### A comparison of minimum direct gaps among crystals of four elements

The following table summarises calculated minimum direct gaps for 7 crystals of four elements, obtained with PBE+D3 in CP2K 2026.2. The crystal structures used here had been relaxed beforehand with r2SCAN+D3(BJ). Of the quantities in the table, the mean atomic mass is the one that follows from the formula rather than from a calculation.

```
crystal             mean atomic mass (u)  minimum direct gap (eV)
LiH3CO3 (Pna2_1)                     8.7                      5.4
K2CaH2Br2 (P4/mmm)                  40.0                      3.6
K2SrH2Br2 (P4/mmm)                  46.8                      3.0
K2ZnH2Br2 (P4/mmm)                  43.6                      2.9
K2CdH2Br2 (P4/mmm)                  50.3                      2.8
Ga4In2SeS5 (Cm)                     62.3                      1.0
Ga2In2TeSe3 (P3m1)                  91.7                      0.3
```

The two ends of the range in minimum direct gap are marked by LiH3CO3, with 5.4 eV, and by Ga2In2TeSe3, with 0.3 eV. On the whole, the mean atomic mass runs against the minimum direct gap, with crystals of larger minimum direct gap mostly showing a lower mean atomic mass. The trend does not hold for every pair. For K2SrH2Br2 the minimum direct gap is 3.0 eV, larger than the 2.9 eV of K2ZnH2Br2, but the mean atomic mass of K2SrH2Br2 is 46.8 u, which is higher than the 43.6 u found for K2ZnH2Br2.